**Table of change in volume per atom, distance to the site's neighbours and substitution energy for point defects in crystals that contain germanium**

For 8 point defects in crystals that contain germanium, the table gives the change in volume per atom, distance to the site's neighbours and substitution energy as calculated with PET-OMAD-S in UPET 0.3.1.

```
crystal,crystal structure,defect,change in volume (%),mean distance to neighbours (Å),substitution energy (eV)
Si2Ge2SnC,Cm,"Al-doped, cell of 36 atoms",-1.6,2.3200,-0.84
Si9Ge5,R3m,"P-doped, cell of 42 atoms",-0.6,2.3340,0.16
Ti8Si7Ge,C2/m,"Sn-doped, cell of 32 atoms",2.4,2.8329,1.05
TiPdGe,P-62m,"Sn-doped, cell of 27 atoms",2.1,2.6872,0.80
Ge3Sn5,P-43m,"P-doped, cell of 32 atoms",-0.2,2.6353,0.09
Ge6SnC,P3m1,"In-doped, cell of 32 atoms",0.0,2.3518,-0.02
Si3GeSn,Cm,"Sb-doped, cell of 30 atoms",0.2,2.6003,0.43
TiSiGe,Fdd2,"Al-doped, cell of 36 atoms",0.5,2.7346,0.35
```

On the whole, the crystals with the larger change in volume per atom also have the higher substitution energy. Compare In-doped Ge6SnC and P-doped Si9Ge5. The change in volume per atom of In-doped Ge6SnC is larger, 0.0 % against -0.6 %, but its substitution energy is lower: -0.02 eV against 0.16 eV.

We find the highest substitution energy for Sn-doped Ti8Si7Ge, at 1.05 eV, and the lowest substitution energy for Al-doped Si2Ge2SnC, at -0.84 eV. Splitting the table, we find a mean substitution energy of 0.73 eV among the 3 crystals that contain titanium and -0.04 eV among the remaining ones.